**Calculated band gap, density of states near the Fermi level and volume per atom for a set of crystals of four elements**

Tabulated are calculated band gap, density of states near the Fermi level and volume per atom (PBE+D3(BJ), CP2K) for 12 crystals of four elements. PBE+D3(BJ) usually gives band gaps smaller than measured.

| crystal | band gap (eV) | DOS within 0.2 eV of the Fermi level (states/eV per atom) | volume per atom (Å³) |
|---|---|---|---|
| CdAu2GeO4 (P-3m1) | 0.0 | 0.5 | 13.5 |
| AlIn3As2N2 (Pm) | 0.0 | 0.1 | 19.2 |
| Bi2Sb2P3I3 (Cm) | 0.0 | 0.4 | 31.1 |
| GaInBiP (R3m) | 0.0 | 0.1 | 28.8 |
| CdAg2GeO4 (P-3m1) | 0.0 | 0.3 | 13.0 |
| AlGaIn2Sb4 (P3m1) | 0.0 | 0.0 | 32.2 |
| AlInSbN (P3m1) | 0.0 | 0.2 | 21.7 |
| Si3GeSnC3 (P3m1) | 0.0 | 0.1 | 14.0 |
| ZnPbAsI (Pmm2) | 0.0 | 0.3 | 34.2 |
| GaInAsN (Pmm2) | 0.0 | 0.2 | 19.1 |
| Ga3In2Bi2As3 (R3m) | 0.0 | 0.2 | 28.9 |
| Sn2INF4 (Pmmm) | 0.0 | 0.8 | 23.8 |

Volume per atom and density of states near the Fermi level show no clear relation in this table. Among these crystals, ZnPbAsI shows the largest volume per atom and CdAg2GeO4 the smallest, with 34.2 Å³ and 13.0 Å³. The mean volume per atom is 13.5 Å³ for the 3 crystals that contain germanium and 26.6 Å³ for all others.